For 11 crystals of three elements, the maximum atomic spin moment and mean nearest-neighbour distance were calculated with PBE using VASP, and the results are given below. Unlike the other columns, the mean atomic mass comes directly from the formula, not from the calculations.

```
crystal   structure  max. spin moment of an atom (μB)  mean nearest-neighbour distance (Å)  mean atomic mass (u)
Sr3Ni2O5       Immm                              0.34                               2.1185                    46
CoNiSn2        Pmm2                              0.50                               2.5544                    89
La3TiO6          Pm                              0.59                               2.1929                    56
ZnNi2Pt3       C2/m                              0.62                               2.6305                   128
VBrN           Cmmm                              1.02                               2.1244                    48
PrRh3C2      P6/mmm                              2.00                               2.3516                    79
Ta3CrN4        R-3m                              2.29                               2.1670                    81
VMnN2          R-3m                              2.64                               2.0562                    33
CrCdF4       I4/mcm                              3.65                               2.0505                    40
MnPtO2       P4/mmm                              4.42                               2.2666                    71
MnCd3O4      P4/mmm                              4.45                               2.3532                    57
```

The mean nearest-neighbour distance ranges from 2.0505 Å for CrCdF4 to 2.6305 Å for ZnNi2Pt3. Crystals with a higher mean atomic mass mostly have a larger mean nearest-neighbour distance as well, though not without exception. Ta3CrN4 has a higher mean atomic mass than MnCd3O4 (81 u against 57 u), yet its mean nearest-neighbour distance is smaller: 2.1670 Å against 2.3532 Å.